### Calculated formation energy and mean nearest-neighbour distance of crystals of space group Cmme

The table holds calculated formation energy and mean nearest-neighbour distance of 10 crystals of space group Cmme. Method: r2SCAN. Program: the unnamed code. The column for mean atomic mass is not a result of the calculations. It is taken from the formula.

| crystal | mean atomic mass (u) | formation energy (eV/atom) | mean nearest-neighbour distance (Å) |
|---|---|---|---|
| TaWMo4 | 125 | -0.049 | 2.721 |
| InAu3O2 | 123 | -0.130 | 2.080 |
| Al4CuAu | 61 | -0.145 | 2.573 |
| InAg3O2 | 78 | -0.244 | 2.109 |
| CuAgO | 62 | -0.356 | 1.916 |
| VMoSi4 | 43 | -0.430 | 2.554 |
| InCu3O2 | 56 | -0.483 | 1.910 |
| Mg3SbAs | 54 | -0.497 | 2.712 |
| Al2CuRu | 55 | -0.537 | 2.539 |
| Al2CuIr | 77 | -0.724 | 2.542 |

TaWMo4 has the largest mean nearest-neighbour distance in the table, 2.721 Å. The smallest mean nearest-neighbour distance belongs to InCu3O2, with 1.910 Å. No clear link between the formation energy and the mean nearest-neighbour distance appears here. Going down the group, the mean nearest-neighbour distance changes direction: InCu3O2 1.910 Å, InAg3O2 2.109 Å, InAu3O2 2.080 Å.